## Mean nearest-neighbour distance and density of crystals that contain carbon

The mean nearest-neighbour distance and density listed here for 11 crystals that contain carbon are calculated values. We obtained them with SevenNet-0 in SevenNet. The column with the mean atomic mass was not calculated. It is simply worked out from the chemical formula.

```
crystal	structure	mean nearest-neighbour distance (Å)	mean atomic mass (u)	density (g/cm³)
Si8Ge5C	R3m	2.31	43	3.564
HgRu3C	Pm-3m	2.23	103	12.319
ZrTiW3C5	R3m	2.19	75	11.369
ZrSi3Ge2C2	P3m1	2.16	43	4.639
Si5Sn2C	Cm	2.16	49	4.001
Li2Be2CS	P4mm	2.06	13	2.123
WSiC2	Cm	1.91	59	8.530
TaSi4C5	R3m	1.91	35	5.265
Si5C7	Cm	1.72	19	3.212
GdC2	I4/mmm	1.70	60	6.901
KAuC2N2	R-3	1.60	48	3.281
```

- As a rule, the mean atomic mass is higher where the density is higher. This is a tendency, not a strict law.
- TaSi4C5 and KAuC2N2 go against this tendency. TaSi4C5 has the higher density of the two (5.265 g/cm³ against 3.281 g/cm³), yet its mean atomic mass (35 u) is lower than that of KAuC2N2 (48 u).
- Although its atoms are heavier, KAuC2N2 is the less dense of the two. This is because the volume per atom of KAuC2N2 is 24.304 Å³, compared with 11.145 Å³ for TaSi4C5.